Using CP2K with optB88-vdW, the density of states near the Fermi level and work function were calculated for 18 films with (110) faces, and the results are gathered in the table. Before these calculations, all structures were relaxed with PBEsol.

| crystal | crystal structure | film | DOS within 0.2 eV of the Fermi level (states/eV per atom) | work function (eV) |
|---|---|---|---|---|
| LaSe(110) | – | 8 Å, La at the surface | 0.61 | 2.755 |
| LaYSe2(110) | – | 8 Å, Y at the surface | 0.61 | 3.288 |
| NaAuPb(110) | Fmmm | 9.8 Å | 0.30 | 3.470 |
| LaPbSe2(110) | – | 8 Å, Pb at the surface | 0.54 | 3.712 |
| TiSiGe(110) | F222 | 8.4 Å | 0.55 | 4.025 |
| Ti4CuAg(110) | P4/mmm | 4.1 Å | 1.61 | 4.050 |
| In4CuAg(110) | Cmme | 9.4 Å | 0.42 | 4.210 |
| AlInPt2(110) | – | 9 Å, In at the surface | 0.47 | 4.212 |
| In2Te(110) | C2/m | 12.4 Å | 0.36 | 4.328 |
| W2MoSi6(110) | I4/mmm | 6.8 Å | 0.65 | 4.473 |
| W3Mo4(110) | C2/m | 12.9 Å | 0.74 | 4.589 |
| Cu(110) | – | 9 Å, Cu at the surface | 0.28 | 4.659 |
| AlGaPt2(110) | – | 9 Å, Ga at the surface | 0.44 | 4.896 |
| AlPt(110) | – | 9 Å, Al at the surface | 0.39 | 4.898 |
| Pd(110) | fcc | 6.8 Å | 2.21 | 5.021 |
| Ta(110) | bcc | 13.9 Å | 1.27 | 5.081 |
| AlPt2Si(110) | – | 9 Å, Si at the surface | 0.41 | 5.130 |
| PdSe2(110) | Pa-3 | 6.7 Å | 0.58 | 5.158 |

Within this table, the density of states near the Fermi level and the work function show no clear relation to each other. At one end of the range sits PdSe2(110), with a work function of 5.158 eV. At the other end is LaSe(110), with 2.755 eV.